The following table gives the band gaps of 12 crystals that contain zinc, as calculated with LDA in Quantum ESPRESSO. Before these calculations, the structures were relaxed with r2SCAN. Unlike the other columns, the mean atomic mass was derived from the formula of each crystal rather than calculated.

| crystal | band gap (eV) | mean atomic mass (u) |
|---|---|---|
| ZnCdHg2Se2S2 (Pmm2) | 0.0 | 100.13 |
| Mg2ZnHgO4 (P4/mmm) | 0.0 | 47.32 |
| Zn2BeS3 (P3m1) | 2.6 | 39.33 |
| Zn2SeS (I-42d) | 1.4 | 60.45 |
| Zn6Te5Se (P31m) | 0.9 | 92.44 |
| HgZnTe2 (R3m) | 0.0 | 130.29 |
| Zn3Cd5Se4S4 (Cm) | 0.5 | 75.14 |
| Zn3CdSeS3 (Amm2) | 0.8 | 60.46 |
| ZnGeO3 (R-3) | 2.4 | 37.20 |
| MgZn2S3 (R3m) | 2.1 | 41.87 |
| ZnSnP2 (P-4m2) | 0.4 | 61.51 |
| Zr10ZnCdPb6 (P-31m) | 0.0 | 129.62 |

On the whole, the band gap decreased as the mean atomic mass increased, so that crystals with a higher mean atomic mass mostly had a smaller band gap. A comparison of Zn6Te5Se and Mg2ZnHgO4 gave a contrary result: Zn6Te5Se had a higher mean atomic mass (92.44 u, against 47.32 u for Mg2ZnHgO4), but its band gap was larger (0.9 eV, against 0.0 eV). For the rest of the table the mean band gap was 1.2 eV, whereas for the 3 crystals that contain mercury it was 0.0 eV.